We used the unnamed code with PBEsol to calculate the transverse speed of sound, elastic constant C44 and volume per atom of 12 crystals of space group I-4. The table shows the values. These calculations do not show whether all of these crystals can be made. Some exist only on paper.

```
crystal     transverse speed of sound (km/s)  C44 (GPa)  volume per atom (Å³)
ScPO4                                  2.950         20                21.652
Na2AlGaS4                              2.131         22                22.360
MgZnCd2Se4                             1.879         25                26.059
BeAg2GeS4                              2.284         27                19.201
BeCd4Se5                               1.890         28                25.333
BeSeO4                                 2.859         29                13.055
Ga2CdSe4                               1.953         30                25.250
ZnCu2SiSe4                             2.400         42                20.729
Zn2SiGeAs4                             2.890         55                21.818
Zn2SiSnP4                              3.373         61                20.431
Zn4SiGeO8                              2.868         62                11.671
Cd2SiGeN4                              3.534        116                12.317
```

At 26.059 Å³, the volume per atom of MgZnCd2Se4 is the largest in the set. The volume per atom of Zn4SiGeO8 is the smallest, at 11.671 Å³. Where the volume per atom is larger, the transverse speed of sound is usually lower. For Zn2SiGeAs4 and BeAg2GeS4 the order is not as expected. Zn2SiGeAs4 has a larger volume per atom (21.818 Å³ against 19.201 Å³) and a higher transverse speed of sound (2.890 km/s against 2.284 km/s). ScPO4 and BeSeO4 likewise depart from the trend. Of the two, ScPO4 has the larger volume per atom (21.652 Å³ and 13.055 Å³). The transverse speed of sound of ScPO4 (2.950 km/s) is nonetheless higher than that of BeSeO4 (2.859 km/s).